### Comparing substitution energy, distance to the site's neighbours and change in volume per atom in gallium-doped crystals

What the table holds is the substitution energy, distance to the site's neighbours and change in volume per atom of 6 gallium-doped crystals, and every value comes from a PBE calculation run in GPAW.

| crystal | crystal structure | defect | substitution energy (eV) | mean distance to neighbours (Å) | change in volume (%) |
|---|---|---|---|---|---|
| Ti2CuS4 | spinel | Ga-doped, cell of 28 atoms | 0.076 | 2.3159 | 1.197 |
| Si7Ge | Pm | Ga-doped, cell of 32 atoms | 0.505 | 2.4387 | 0.477 |
| SiGe | Pm | Ga-doped, cell of 32 atoms | 0.190 | 2.4616 | 0.494 |
| ZnCuSe2 | R3m | Ga-doped, cell of 28 atoms | −1.693 | 2.4773 | 1.274 |
| AlIn2As3 | I-4m2 | Ga-doped, cell of 30 atoms | 0.294 | 2.5344 | 0.198 |
| Co3IrSi4 | R3 | Ga-doped, cell of 32 atoms | 0.484 | 2.6560 | 0.807 |

Most of the time, the crystal with the larger change in volume per atom is the one with the lower substitution energy. One exception is Ga-doped Si7Ge against Ga-doped AlIn2As3: Ga-doped Si7Ge has the larger change in volume per atom (0.477 % against 0.198 %), yet its substitution energy is higher, 0.505 eV against 0.294 eV. If we look down the change in volume per atom column, Ga-doped ZnCuSe2 has the largest change in volume per atom, 1.274 %, while Ga-doped AlIn2As3 has the smallest change in volume per atom, 0.198 %.

We take neutral defects, and the energies refer to atoms exchanged with the pure elements.